For 8 sheets that contain cadmium, layer spacing, energy above the bulk and effective electron mass were calculated with VASP at the PBE+D3(BJ) level, and the results are collected below.

\begin{tabular}{lrrrr}
\hline
crystal & form & layer spacing (Å) & energy above the bulk (J/m²) & electron mass (mₑ) \\
\hline
CdMoTeO6 & 2 layers & 9.13 & 0.5 & 1.113 \\
CdI2 & 4 layers & 6.85 & 0.2 & 0.610 \\
CdSnS2 & 2 layers & 7.60 & 0.4 & 0.465 \\
MgCd2Cl6 & 2 layers & 5.90 & 0.2 & 0.430 \\
CdCl2 & 2 layers & 5.90 & 0.2 & 0.416 \\
ZnCd2Cl6 & 2 layers & 5.90 & 0.2 & 0.404 \\
CdH2O2 & 4 layers & 4.62 & 0.5 & 0.293 \\
Cd2SbPS6 & 2 layers & 6.58 & 0.3 & 0.211 \\
\hline
\end{tabular}

Ranked by effective electron mass, CdMoTeO6 stands at the top with 1.113 mₑ and Cd2SbPS6 at the bottom with 0.211 mₑ. In general, the effective electron mass is larger where the layer spacing is larger, with some exceptions. For Cd2SbPS6 and MgCd2Cl6, things go the other way: Cd2SbPS6 leads in layer spacing with 6.58 Å against 5.90 Å, but its effective electron mass is smaller, at 0.211 mₑ compared with 0.430 mₑ.